### Data brief: elastic constant C33, transverse speed of sound, bulk modulus and elastic constant C13 of crystals of space group P4/nmm

This brief covers 8 crystals of space group P4/nmm. For each, it gives elastic constant C33, transverse speed of sound, bulk modulus and elastic constant C13. The values come from r2SCAN calculations run in the unnamed code.

| crystal | C33 (GPa) | transverse speed of sound (km/s) | bulk modulus (GPa) | C13 (GPa) |
|---|---|---|---|---|
| LiAlSi | 87.8 | 3.622 | 48 | 16.07 |
| TaNbC2 | 708.8 | 4.439 | 326 | 130.43 |
| TaSeN | 228.8 | 2.465 | 189 | 134.53 |
| ZrGeTe | 24.8 | 2.294 | 41 | 19.64 |
| ThBrN | 14.0 | 1.882 | 36 | 24.83 |
| ThInTe | 91.1 | 2.021 | 71 | 47.70 |
| ZrSnTe | 169.7 | 2.747 | 88 | 46.62 |
| CsMgBi | 22.9 | 1.427 | 17 | 9.69 |

The trend is positive. A higher elastic constant C13 usually comes with a higher bulk modulus. Not every pair fits. For ThBrN, the elastic constant C13 is 24.83 GPa, higher than the 16.07 GPa of LiAlSi. Its bulk modulus of 36 GPa is lower than the 48 GPa of LiAlSi.